Below you will find 9 films that contain cobalt, each with its net spin moment per atom, work function and density of states near the Fermi level. These numbers were calculated, not measured: the method is AM05, and the program is SIESTA 5.4.2. The crystal structures themselves come from an earlier relaxation with PBEsol, a separate method.

| crystal | crystal structure | film | net moment per atom (μB) | work function (eV) | DOS within 0.2 eV of the Fermi level (states/eV per atom) |
|---|---|---|---|---|---|
| CoCu(11-20) | R-3m | 6.2 Å | 0.84 | 4.30 | 0.99 |
| CoPt(001) | Pmma | 9.1 Å | 1.20 | 5.30 | 1.31 |
| CoNi(10-10) | R-3m | 3.5 Å | 1.25 | 4.30 | 1.46 |
| FeCo2Ni3(110) | P4mm | 5.2 Å | 1.41 | 4.55 | 1.45 |
| VAlFeCo(110) | F-43m | 4.0 Å | 0.00 | 4.42 | 0.87 |
| CoGe(110) | CsCl type | 12.2 Å | 0.24 | 4.46 | 0.75 |
| Fe3CoNiPd(010) | Amm2 | 3.6 Å | 1.93 | 4.29 | 1.11 |
| FeCo(010) | P2_1/m | 11.8 Å | 2.20 | 4.68 | 1.00 |
| CoPd(111) | – | 8 Å, Pd at the surface | 0.94 | 5.10 | 0.87 |

Crystals with a larger net spin moment per atom mostly have a higher density of states near the Fermi level as well. Here is one case that does not fit: the net spin moment per atom is 2.20 μB for FeCo(010) and 1.25 μB for CoNi(10-10), while the density of states near the Fermi level is 1.00 states/eV per atom for FeCo(010) and 1.46 states/eV per atom for CoNi(10-10), so FeCo(010) has the lower density of states near the Fermi level of the two. Of all the crystals in the table, FeCo(010) has the largest net spin moment per atom, 2.20 μB, and VAlFeCo(110) has the smallest, 0.00 μB. We can split the table into two groups: 3 crystals that contain nickel, with a mean net spin moment per atom of 1.53 μB, and the rest, with a mean of 0.90 μB.